# Crystals of space group I-4m2: minimum direct gaps

Calculations with PBE in CP2K give the minimum direct gaps for the 17 crystals of space group I-4m2 in the table below. We did not relax the structures with the same method: that step had already been done with PBEsol. We include the mean atomic mass for reference. It comes from the chemical formula, not from the calculations.

\begin{tabular}{lrr}
\hline
crystal & minimum direct gap (eV) & mean atomic mass (u) \\
\hline
SiO2 & 7.180 & 20 \\
Hf2TiSiO8 & 3.759 & 47 \\
Al2BN3 & 3.268 & 18 \\
ZrTiO4 & 2.522 & 34 \\
LaNbSi2O8 & 2.383 & 35 \\
Al5In2N7 & 1.776 & 33 \\
GeSnO4 & 1.713 & 43 \\
Zn5TeSe4 & 1.066 & 77 \\
Al2BP3 & 0.997 & 26 \\
Sc2GeS4 & 0.919 & 42 \\
Al2BAs3 & 0.877 & 48 \\
YSc2GaN4 & 0.625 & 38 \\
AlGa2Sb3 & 0.458 & 89 \\
Si5Sn & 0.412 & 43 \\
Ga2InAs2P & 0.398 & 73 \\
AlIn2Sb3 & 0.292 & 104 \\
Si3Ge5Sn2 & 0.177 & 68 \\
\hline
\end{tabular}

Of all the crystals in the table, SiO2 has the largest minimum direct gap, 7.180 eV, and Si3Ge5Sn2 the smallest, 0.177 eV. If we compare two crystals, the one with the higher mean atomic mass will in most cases have the smaller minimum direct gap. Hf2TiSiO8 and Al2BP3 go against the tendency. Although the mean atomic mass of Hf2TiSiO8 is higher (47 u versus 26 u), its minimum direct gap is larger than that of Al2BP3 (3.759 eV versus 0.997 eV). Likewise, Zn5TeSe4 has a higher mean atomic mass than Si5Sn (77 u and 43 u), while its minimum direct gap is larger: 1.066 eV for Zn5TeSe4 and 0.412 eV for Si5Sn. A clear trend appears in Al2BN3 3.268 eV, Al2BP3 0.997 eV, Al2BAs3 0.877 eV: as one element moves down its group, the minimum direct gap goes down at each step.